**Computed ionisation energy, electron affinity and band gap of films with (110) faces**

For 9 films with (110) faces, the ionisation energy, electron affinity and band gap were computed at the LDA level with SIESTA. The values are given in the table.

| crystal | crystal structure | film | ionisation energy (eV) | electron affinity (eV) | band gap (eV) |
|---|---|---|---|---|---|
| CsI(110) | – | 10 Å, Cs at the surface | 4.8 | 1.41 | 3.40 |
| MgO(110) | rock salt | 13.5 Å | 4.6 | 2.39 | 2.21 |
| SiC(110) | zinc blende | 7.7 Å, H-capped | 5.3 | 3.31 | 1.97 |
| SnC(110) | zinc blende | 8.9 Å, H-capped | 4.6 | 2.82 | 1.77 |
| CuBr(110) | zinc blende | 6.1 Å | 5.3 | 4.14 | 1.18 |
| Si(110) | diamond | 7.7 Å, H-capped | 4.9 | 3.75 | 1.12 |
| HgSe(110) | zinc blende | 8.7 Å | 5.5 | 4.66 | 0.82 |
| GaAs(110) | zinc blende | 10.0 Å | 5.1 | 4.31 | 0.75 |
| Hg3TeSe2(110) | – | 7 Å, Se at the surface | 5.6 | 4.87 | 0.73 |

Crystals with a larger electron affinity mostly showed a higher ionisation energy as well. One deviation concerned SnC(110) and CsI(110). Although SnC(110) had the larger electron affinity, with 2.82 eV against 1.41 eV, its ionisation energy (4.6 eV) was lower than that of CsI(110) (4.8 eV).